**Static permittivity and formation energy of crystals of space group Cmc2_1**

For 12 crystals of space group Cmc2_1 we calculated the static permittivity and formation energy with PBEsol, using VASP, and the results are collected in the following table.

\begin{tabular}{lrr}
\hline
crystal & static relative permittivity & formation energy (eV/atom) \\
\hline
Al3PN2 & 12.35 & -1.08 \\
Si2SnC3 & 12.12 & 0.09 \\
Li2S3 & 10.83 & -0.74 \\
Al2BN3 & 9.37 & -1.32 \\
Cu2SiO3 & 8.44 & -1.51 \\
Mg3TeSe2 & 7.70 & -1.08 \\
CsKS3 & 7.70 & -0.85 \\
Ge2N2O & 7.57 & -0.67 \\
RbNaS3 & 7.46 & -0.75 \\
RbKS3 & 7.35 & -0.84 \\
Mg3Se2S & 7.16 & -1.29 \\
Li2AgI3 & 5.43 & -1.03 \\
\hline
\end{tabular}

Knowing the static permittivity of a crystal here tells us little about its formation energy.